Calculations with PET-OMat-S in UPET supply the distance to the site's neighbours and substitution energy of the 9 hydrogen-doped crystals gathered in the following table.

```
crystal  crystal structure                                                              defect  mean distance to neighbours (Å)  substitution energy (eV)
Ge                P6_3/mmc                                           H-doped, cell of 48 atoms                            2.451                       2.0
LiNbO3                 R3c                                           H-doped, cell of 70 atoms                            2.380                       2.2
ZrHfN2              P4/mmm                                           H-doped, cell of 32 atoms                            2.289                       2.9
HfN              rock salt                                           H-doped, cell of 32 atoms                            2.249                       3.1
HfTiN2              P4/mmm    H-doped, +2% biaxial strain in the (001) plane, cell of 32 atoms                            2.232                       3.2
Si4GeC3              P-43m                                           H-doped, cell of 32 atoms                            2.215                      -0.9
TaNb2N3               Cmcm                                           H-doped, cell of 24 atoms                            2.212                       2.2
TaNbN2                 P-6                                           H-doped, cell of 36 atoms                            2.157                       2.6
SiC7                 P-42m  H-doped, +0.8% biaxial strain in the (001) plane, cell of 32 atoms                            1.755                       0.3
```

Between H-doped Si4GeC3 and H-doped HfTiN2 lies the full spread in substitution energy, from -0.9 eV to 3.2 eV. In this table the distance to the site's neighbours and the substitution energy show no clear relation. Despite almost equal distances to the site's neighbours, 2.232 Å for H-doped HfTiN2 and 2.215 Å for H-doped Si4GeC3, the two differ clearly in substitution energy: 3.2 eV against -0.9 eV.